# Calculated ionisation energy, minimum direct gap and mean nearest-neighbour distance for films that contain tellurium

For 17 films that contain tellurium, we calculated the ionisation energy, minimum direct gap and mean nearest-neighbour distance with PBE, using the unnamed plane-wave code. The results are collected in the table that follows.

| crystal | crystal structure | film | ionisation energy (eV) | minimum direct gap (eV) | mean nearest-neighbour distance (Å) |
|---|---|---|---|---|---|
| Zn3Cd3TeSe3S2(10-10) | P31m | 18.9 Å | 5.61 | 1.3 | 2.463 |
| CdSnTe3(11-20) | R3m | 4.4 Å | 5.03 | 1.2 | 2.861 |
| SnPb4Te2Se3(11-20) | R3m | 6.7 Å | 4.57 | 0.7 | 2.837 |
| Sn4PbTe4Se(100) | I4mm | 6.8 Å | 4.39 | 0.6 | 2.872 |
| CdTe(110) | zinc blende | 11.7 Å | 5.28 | 1.2 | 2.824 |
| ZnCdTeSe(11-20) | R3m | 15.3 Å | 5.42 | 1.1 | 2.556 |
| MgCd3HgTe5(100) | Imm2 | 4.7 Å | 5.37 | 1.6 | 2.776 |
| LiGaTe2(11-20) | R3m | 15.4 Å | 5.10 | 0.4 | 2.604 |
| MgTe(001) | rock salt | 14.9 Å | 4.95 | 0.9 | 2.920 |
| Zn6Cd2TeS7(11-20) | – | 8 Å, Te at the surface | 5.96 | 2.2 | 2.344 |
| SnPbTe2(010) | C2/m | 9.2 Å | 4.52 | 0.7 | 3.027 |
| ZnTe(110) | zinc blende | 13.1 Å | 5.18 | 1.5 | 2.638 |
| Cd6TeSe2S3(10-10) | P31m | 13.0 Å | 5.68 | 1.3 | 2.573 |
| Al2TeC(11-20) | R3m | 7.2 Å | 4.69 | 0.9 | 2.098 |
| CdHgTeSe(11-20) | P3m1 | 4.6 Å | 5.53 | 1.7 | 2.649 |
| Zn2TeSe(11-20) | – | 8 Å, Te at the surface | 5.56 | 2.1 | 2.490 |
| ZnCd3Te2Se2(11-20) | P3m1 | 6.7 Å | 5.59 | 1.7 | 2.626 |

The largest minimum direct gap belongs to Zn6Cd2TeS7(11-20) (2.2 eV), while LiGaTe2(11-20) has the smallest (0.4 eV). Crystals with a larger minimum direct gap tend to have a higher ionisation energy as well. Compare CdHgTeSe(11-20) and Cd6TeSe2S3(10-10): the minimum direct gap is larger for CdHgTeSe(11-20) (1.7 eV, against 1.3 eV), while the ionisation energy is lower (5.53 eV, against 5.68 eV). On average, the minimum direct gap is 0.7 eV for the 3 crystals that contain lead and 1.4 eV for the remaining ones.